We calculated the density and mean nearest-neighbour distance of 6 crystals that contain indium with optB88-vdW, using SIESTA, and collected the results in the table below. Unlike the other columns, the mean atomic mass was derived from the formula rather than calculated.

| crystal | density (g/cm³) | mean atomic mass (u) | mean nearest-neighbour distance (Å) |
|---|---|---|---|
| InAg9Sn2 (P-6m2) | 9.16 | 110.26 | 2.945 |
| InP (rock salt) | 5.51 | 72.90 | 2.801 |
| Sc3InN4 (Cmmm) | 5.31 | 38.21 | 2.254 |
| In4Te2SeS (P3m1) | 5.19 | 103.19 | 2.770 |
| AlIn5Sb2As4 (Pmm2) | 5.12 | 95.36 | 2.654 |
| In2PN (P-6m2) | 4.47 | 68.66 | 2.330 |

Crystals with a larger mean nearest-neighbour distance mostly showed a higher mean atomic mass as well. One deviation concerned InP and In4Te2SeS. Although InP had the larger mean nearest-neighbour distance, with 2.801 Å against 2.770 Å, its mean atomic mass (72.90 u) was lower than that of In4Te2SeS (103.19 u). The largest mean nearest-neighbour distance in the table was found for InAg9Sn2, at 2.945 Å, and the smallest for Sc3InN4, at 2.254 Å.